## Crystals that contain indium: Young's modulus, maximum zone-centre phonon frequency without LO shift and minimum optical phonon frequency

This table shows the Young's modulus, maximum zone-centre phonon frequency without LO shift and minimum optical phonon frequency of 13 crystals that contain indium. None of the values is measured: all were calculated in UPET with PET-OMAD-S.

| crystal | Young's modulus (GPa) | max. phonon at Γ, no LO shift (cm⁻¹) | min. optical phonon at Γ (cm⁻¹) |
|---|---|---|---|
| ScAl2InN4 (R3m) | 331.5 | 711 | 118 |
| Ga3InAsN3 (P3m1) | 125.8 | 645 | 61 |
| Sc5InN6 (P-3m1) | 326.8 | 642 | 90 |
| ScInN2 (I-42d) | 115.9 | 599 | 129 |
| GaInSbN (P3m1) | 49.2 | 523 | 52 |
| Al2InP3 (Imm2) | 94.5 | 433 | 83 |
| Al2In2Sb3P (R3m) | 57.0 | 404 | 29 |
| LiIn2AgS4 (I-4) | 45.0 | 359 | 56 |
| Ga2In4As3P3 (Cm) | 78.4 | 325 | 47 |
| In4Cu2AsPSe4 (C222) | 61.1 | 312 | 46 |
| ScAl2InSb4 (Pmm2) | 37.5 | 304 | 36 |
| In3SbAs2 (Cm) | 58.9 | 214 | 31 |
| GaIn3Te3Se (Immm) | 50.8 | 139 | -72 |

- The Young's modulus ranges from 37.5 GPa for ScAl2InSb4 to 331.5 GPa for ScAl2InN4.
- If we compare the Young's modulus with the maximum zone-centre phonon frequency without LO shift, we see a general tendency for a higher Young's modulus to come with a higher maximum zone-centre phonon frequency without LO shift.
- We should not read too much into this tendency. For Ga2In4As3P3 the Young's modulus is 78.4 GPa and for GaInSbN it is 49.2 GPa, so Ga2In4As3P3 has the higher Young's modulus. Its maximum zone-centre phonon frequency without LO shift, however, is lower, at 325 cm⁻¹ against 523 cm⁻¹.
- The 4 crystals that contain scandium have a mean Young's modulus of 202.9 GPa, while the others average 69.0 GPa.

The table gives the phonon frequencies of the structure. Negative values here are imaginary frequencies, which indicate that the structure is not stable in this arrangement.